# Band gaps across crystals that contain nitrogen

This table gives calculated band gaps for 9 crystals that contain nitrogen. The calculations used PBEsol+D3(BJ) and were run in SIESTA. The structures come from an earlier relaxation with r2SCAN. The mean atomic mass comes straight from the formula, not from the calculations.

| crystal | band gap (eV) | mean atomic mass (u) |
|---|---|---|
| Al3B5N8 (Cm) | 3.2 | 15 |
| GaAlN2 (P3m1) | 2.8 | 31 |
| GaN (zinc blende) | 1.8 | 42 |
| As3N5 (Imm2) | 1.0 | 37 |
| SnH5CI3N2 (Amm2) | 0.7 | 45 |
| In3As2N (Cmc2_1) | 0.0 | 85 |
| InN (wurtzite) | 0.0 | 64 |
| In3AsN2 (Cmc2_1) | 0.0 | 75 |
| LaN (rock salt) | 0.0 | 76 |

On the whole, the mean atomic mass drops as the band gap rises, though not in every case. The tendency does not hold for GaN and As3N5. With 1.8 eV, GaN has a larger band gap than As3N5 (1.0 eV), while its mean atomic mass, 42 u, is higher than that of As3N5 (37 u). Averaged over the 3 crystals that contain indium, the band gap is 0.0 eV. For the others it is 1.6 eV.